# Point defects in crystals that contain arsenic: calculated maximum shift of a host atom and defect formation energy

This table collects calculated maximum shift of a host atom and defect formation energy for 11 point defects in crystals that contain arsenic, obtained with MACE-MPA-0 in MACE.

| crystal | crystal structure | defect | max. shift of a host atom (Å) | defect formation energy (eV) |
|---|---|---|---|---|
| Al4Sb2AsP | R3m | Al vacancy (next to 1 As and 3 Sb), cell of 31 atoms | 0.35 | 1.738 |
| Ga2AsP | R3m | P-on-Ga antisite (next to 1 As and 3 P), cell of 28 atoms | 0.10 | 2.112 |
| V3As2Se3 | P-62m | V-on-As antisite, cell of 24 atoms | 0.48 | −0.909 |
| SrPd2As2 | P4/nmm | Pd-on-As antisite (5-fold site), cell of 30 atoms | 0.25 | 1.231 |
| Ga6SbAs3P2 | P3m1 | P-on-Ga antisite (site 5 of 6), cell of 36 atoms | 0.17 | 2.114 |
| Al5As3P2 | Imm2 | P-on-As antisite (site 1 of 2), cell of 30 atoms | 0.07 | −0.265 |
| Al4Ga4As5P3 | Pm | Ga vacancy (site 4 of 4), cell of 31 atoms | 0.39 | 3.436 |
| GaBSbAs | R3m | Sb-on-Ga antisite, cell of 28 atoms | 0.20 | 1.235 |
| Ga2In3As3P2 | R3m | P-on-Ga antisite (next to 4 As), cell of 30 atoms | 0.11 | 2.008 |
| Al4Ga4AsP7 | P3m1 | Al vacancy (site 2 of 4), cell of 47 atoms | 0.21 | 4.036 |
| GaAs | wurtzite | Cu interstitial, cell of 37 atoms | 0.09 | 1.254 |

The Al vacancy in Al4Ga4AsP7 has the highest defect formation energy in the set, 4.036 eV, while the V-on-As antisite in V3As2Se3 has the lowest defect formation energy, −0.909 eV. No clear trend links the maximum shift of a host atom to the defect formation energy here. All defects are neutral. Their energies refer to atoms exchanged with the pure elements.